This report covers 7 point defects in crystals that contain cadmium. Their maximum gap near the Fermi level and maximum atomic spin moment were obtained from WC calculations carried out in GPAW and are given in the following table. The geometries were not relaxed in the present calculations. They had been relaxed earlier with r2SCAN.

| crystal | crystal structure | defect | max. gap near the Fermi level (eV) | max. spin moment of an atom (μB) |
|---|---|---|---|---|
| CdTe | zinc blende | 12.5% Nb | 0.600 | 1.63 |
| RbCdF3 | cubic perovskite | Ag-doped, cell of 35 atoms | 2.086 | 0.52 |
| Mg3Zn2CdO6 | P3m1 | Mg vacancy (site 2 of 3), cell of 35 atoms | 0.909 | 0.27 |
| Mg2ZnCdS2O2 | Pm | 25% N | 0.481 | 0.24 |
| CdCl2 | – | Cd vacancy, sheet, cell of 35 atoms | 4.015 | 0.11 |
| CdSiAs2 | I-42d | Ge-doped, cell of 32 atoms | 0.320 | 0.10 |
| Al2CdS4 | I-4 | Zn-doped, cell of 35 atoms | 2.461 | 0.08 |

No clear relation between maximum gap near the Fermi level and maximum atomic spin moment is apparent in this table. The maximum gap near the Fermi level ranges from 0.320 eV for Ge-doped CdSiAs2 to 4.015 eV for the Cd vacancy in CdCl2.